The table gives the ionisation energy and minimum direct gap of 10 films with (100) faces, all of which I computed at the HSE06@PBE level using GPAW 26.7.0. The structures used here had been relaxed beforehand with r2SCAN, a different method.

| crystal | crystal structure | film | ionisation energy (eV) | minimum direct gap (eV) |
|---|---|---|---|---|
| SiGe3(100) | C2/m | 19.5 Å, H-capped | 4.67 | 1.254 |
| Si3Sn(100) | Pmn2_1 | 6.0 Å, H-capped | 5.13 | 2.036 |
| Ga2InAs2P(100) | Imm2 | 4.1 Å | 5.71 | 2.514 |
| AlGa4P5(100) | Imm2 | 5.8 Å | 5.94 | 1.412 |
| Al3As2P(100) | I-4m2 | 4.0 Å | 6.18 | 3.010 |
| InTlS2(100) | I4/mcm | 3.9 Å | 6.21 | 2.133 |
| CsCSN(100) | Pnma | 11.9 Å | 6.26 | 5.168 |
| BaSrF4(100) | P4/nmm | 8.4 Å | 8.21 | 7.432 |
| GeSnO4(100) | I-4m2 | 3.9 Å | 9.01 | 4.165 |
| SiGeO4(100) | Cmmm | 9.1 Å | 9.19 | 4.591 |

I observe a tendency for the minimum direct gap to increase along with the ionisation energy, with some exceptions. Compare GeSnO4(100) and CsCSN(100). The ionisation energy of GeSnO4(100) is higher (9.01 eV against 6.26 eV), but its minimum direct gap is smaller (4.165 eV against 5.168 eV), contrary to the tendency. The tendency fails as well for SiGeO4(100) against BaSrF4(100): the ionisation energy is higher for SiGeO4(100) (9.19 eV vs. 8.21 eV), but the minimum direct gap of SiGeO4(100) is smaller (4.591 eV vs. 7.432 eV). InTlS2(100) and CsCSN(100) have nearly the same ionisation energy (6.21 eV and 6.26 eV) but clearly different minimum direct gaps (2.133 eV and 5.168 eV). In terms of minimum direct gap, BaSrF4(100) (7.432 eV) and SiGe3(100) (1.254 eV) mark the two ends of the set.